Calculated product of resistivity and mean free path and electron–phonon coupling constant of crystals that contain rhodium

Calculations with r2SCAN in the unnamed plane-wave code gave the product of resistivity and mean free path and electron–phonon coupling constant listed here for 6 crystals that contain rhodium. The mean atomic mass came from the formula, not from the calculations.

```
crystal   structure  mean atomic mass (u)  resistivity × mean free path (×10⁻¹⁶ Ω m²)  electron–phonon coupling λ
Rh2Ir          Immm                   133                                       4.419                        0.42
TiNbRhMo      F-43m                    85                                      15.108                        0.28
MgRh      CsCl type                    64                                       7.720                        0.18
Cu2Rh          Immm                    77                                       7.429                        0.27
PtRh3        I4/mmm                   126                                       3.658                        0.42
AlRh2W       P4/mmm                   104                                      13.941                        0.22
```

A larger electron–phonon coupling constant tended to go with a higher mean atomic mass. A counterexample was TiNbRhMo compared with AlRh2W. Its electron–phonon coupling constant of 0.28 exceeded the 0.22 of AlRh2W, but its mean atomic mass of 85 u was lower than the 104 u of AlRh2W.